## Work function and density of states near the Fermi level of films that contain tantalum

Using optB88-vdW in CP2K, we calculated the work function and density of states near the Fermi level of 8 films that contain tantalum, and the results are listed below. The structures used here had been relaxed beforehand with a different method, PBEsol.

<table>
<tr><th>crystal</th><th>crystal structure</th><th>film</th><th>work function (eV)</th><th>DOS within 0.2 eV of the Fermi level (states/eV per atom)</th></tr>
<tr><td>Ta3Si2Ge4(001)</td><td>C2</td><td>13.4 Å</td><td>4.503</td><td>0.63</td></tr>
<tr><td>TaNbC2(110)</td><td>P4/mmm</td><td>4.5 Å</td><td>3.763</td><td>0.42</td></tr>
<tr><td>TaNb3AsP3(010)</td><td>Cm</td><td>6.7 Å</td><td>4.900</td><td>0.61</td></tr>
<tr><td>TaIrSi(010)</td><td>Pnma</td><td>3.8 Å</td><td>4.981</td><td>0.79</td></tr>
<tr><td>ZrTaN2(10-10)</td><td>P-3m1</td><td>7.8 Å</td><td>4.208</td><td>0.51</td></tr>
<tr><td>TaNb(010)</td><td>Cmmm</td><td>18.5 Å</td><td>5.012</td><td>1.34</td></tr>
<tr><td>ZrTa2C3(10-10)</td><td>P-3m1</td><td>8.3 Å</td><td>4.820</td><td>0.35</td></tr>
<tr><td>Ta2W3Mo(010)</td><td>Cmm2</td><td>6.8 Å</td><td>5.043</td><td>0.89</td></tr>
</table>

On the whole, density of states near the Fermi level and work function go together here: where the density of states near the Fermi level is higher, the work function is usually larger too. Counterexample: ZrTaN2(10-10), density of states near the Fermi level 0.51 states/eV per atom, work function 4.208 eV, against ZrTa2C3(10-10), density of states near the Fermi level 0.35 states/eV per atom, work function 4.820 eV. The density of states near the Fermi level is higher for ZrTaN2(10-10), the work function smaller. The table spans density of states near the Fermi level values from 0.35 states/eV per atom for ZrTa2C3(10-10) up to 1.34 states/eV per atom for TaNb(010).